The table gives calculated density, band gap and lattice parameter a for 9 crystals of space group P-43m that contain silicon. The calculations were done in the unnamed plane-wave code at the r2SCAN level.

```
crystal         density (g/cm³)  band gap (eV)   a (Å)
SiGe4Pb3                   6.76           0.00  6.1346
Pt4Si5Ge3                  9.39           0.00  5.8614
Fe7RhRe4Si4               11.54           0.00  5.7937
Si3Ge4Sn                   4.46           0.50  5.6870
Si4Ge3Sn                   4.10           0.42  5.6670
Mn4Al4Co3NiSi4             6.42           0.00  5.5918
Si5Ge3                     3.54           0.70  5.5192
Si7C                       2.50           0.00  5.1722
Si3SnC4                    4.50           2.05  4.5257
```

The largest lattice parameter a we found belongs to SiGe4Pb3, at 6.1346 Å. The smallest belongs to Si3SnC4, at 4.5257 Å. Crystals with a larger lattice parameter a mostly also have a higher density. SiGe4Pb3 and Fe7RhRe4Si4 depart from this pattern. The lattice parameter a is larger for SiGe4Pb3 (6.1346 Å) than for Fe7RhRe4Si4 (5.7937 Å), yet the density of SiGe4Pb3, at 6.76 g/cm³, is lower than the 11.54 g/cm³ found for Fe7RhRe4Si4. We split the table into the 5 crystals that contain germanium and the others. The mean lattice parameter a is 5.7738 Å for the first group and 5.2709 Å for the second.